# Calculated formation energies of crystals that contain molybdenum

For 14 crystals that contain molybdenum, the formation energies were calculated with PBEsol, using ABINIT 10.8.3. The values are given in the table below. The values of the mean atomic mass follow directly from the chemical formula and are not calculated results.

| crystal | structure | formation energy (eV/atom) | mean atomic mass (u) |
|---|---|---|---|
| LiMoO2 | R-3m | −1.950 | 34 |
| K3Mo2BrO7 | P6_3/mmc | −2.060 | 39 |
| Sr2ZnMoO6 | I4/m | −2.441 | 43 |
| TiMo3N4 | P2/m | −0.942 | 49 |
| Al5Mo3 | P4/mmm | −0.120 | 53 |
| Mo2P3 | P-6m2 | −0.639 | 57 |
| NbMoSiC | P-6m2 | −0.438 | 57 |
| WMo2N3 | P6_3/mmc | −0.567 | 70 |
| TiMo | CsCl type | −0.050 | 72 |
| Hf2Mo2CN3 | R-3m | −0.889 | 75 |
| MoAs | NiAs type | −0.248 | 85 |
| CoCuMo6 | Pm-3 | 0.100 | 87 |
| AlPtMo6 | Pm-3 | −0.198 | 100 |
| TaWMo2 | Heusler | −0.139 | 139 |

In this set, the formation energy is highest for CoCuMo6 and lowest for Sr2ZnMoO6, with values of 0.100 eV/atom and −2.441 eV/atom. As a rule, the crystals with the higher formation energy are also those with the higher mean atomic mass. Al5Mo3 and Hf2Mo2CN3 run against this tendency. Although Al5Mo3 has the higher formation energy (−0.120 eV/atom, compared with −0.889 eV/atom for Hf2Mo2CN3), its mean atomic mass of 53 u is lower than the 75 u of Hf2Mo2CN3. The 3 crystals that contain oxygen have a mean formation energy of −2.150 eV/atom, the others one of −0.375 eV/atom.